Maximum zone-centre phonon frequencies without LO shift of crystals that contain indium

The maximum zone-centre phonon frequencies without LO shift of 11 crystals that contain indium were calculated with PET-OMAD-S+D3(BJ) in UPET and are gathered in the table that follows. No calculation lies behind the mean atomic mass, which is determined by the composition given in the formula.

```
crystal,mean atomic mass (u),"max. phonon at Γ, no LO shift (cm⁻¹)"
Ga2InP3 (P3m1),58,375.6
Al2In4B2Sb3As5 (C2),80,566.8
Ga4InN5 (I-4m2),46,685.0
Sc2AlInN4 (C2/m),36,665.7
Sc5In3N8 (P3m1),43,621.9
Ga2InAs3 (P3m1),80,258.7
AlGaIn2Sb4 (R3m),102,319.0
InAlSb2 (P3m1),96,307.9
In2CuAuTe2Se2 (C2),113,208.9
Ga5In3N8 (P3m1),50,701.1
Ga2InSb3 (P3m1),103,217.3
```

At 701.1 cm⁻¹, the maximum zone-centre phonon frequency without LO shift of Ga5In3N8 is the highest listed, whereas that of In2CuAuTe2Se2, at 208.9 cm⁻¹, is the lowest. Crystals with a higher maximum zone-centre phonon frequency without LO shift tend to have a lower mean atomic mass, though the trend is not strict. Among the crystals that break the pattern are AlGaIn2Sb4 and Ga2InAs3, where a higher maximum zone-centre phonon frequency without LO shift for AlGaIn2Sb4 (319.0 cm⁻¹ against 258.7 cm⁻¹) goes with a higher mean atomic mass (102 u against 80 u). Averaged over the 4 crystals that contain nitrogen, the maximum zone-centre phonon frequency without LO shift is 668.4 cm⁻¹, against 322.0 cm⁻¹ for the rest. These results say nothing about whether each crystal can be made, and some of the structures exist only on paper.